I calculated the mean nearest-neighbour distance and formation energy of 9 crystals that contain nickel with r2SCAN, using the unnamed plane-wave code, and collect the results in the table below. Unlike the other columns, the mean atomic mass is not a result of the calculations but is fixed by the formula.

| crystal | structure | mean nearest-neighbour distance (Å) | formation energy (eV/atom) | mean atomic mass (u) |
|---|---|---|---|---|
| Ni3PtW | Cm | 2.5335 | -0.1491 | 111 |
| MgNi3O4 | Pm-3n | 1.9183 | -1.4830 | 33 |
| Ba6Ni5Se15 | R32 | 2.6079 | -1.1122 | 89 |
| LuY3Ni4Sb4 | P-43m | 2.7210 | -0.9894 | 97 |
| Mg2NiH4 | Cmmm | 1.7169 | -0.1842 | 16 |
| In2Ni3Pd | P-6m2 | 2.5442 | -0.0932 | 85 |
| NiWS4 | P2/c | 2.2984 | -0.4180 | 62 |
| Ni5GeAs | P4/mmm | 2.3767 | -0.2378 | 63 |
| Cd3Ni2AgPtSn3 | Pm | 2.6577 | -0.1197 | 111 |

Crystals with a larger mean nearest-neighbour distance tend to have a higher mean atomic mass as well, although the trend is not strict. I find a departure from this tendency in Ba6Ni5Se15 and Ni3PtW. The mean nearest-neighbour distance is 2.6079 Å for Ba6Ni5Se15 and 2.5335 Å for Ni3PtW, so it is larger for Ba6Ni5Se15, yet the mean atomic mass of Ba6Ni5Se15, 89 u, is lower than the 111 u of Ni3PtW.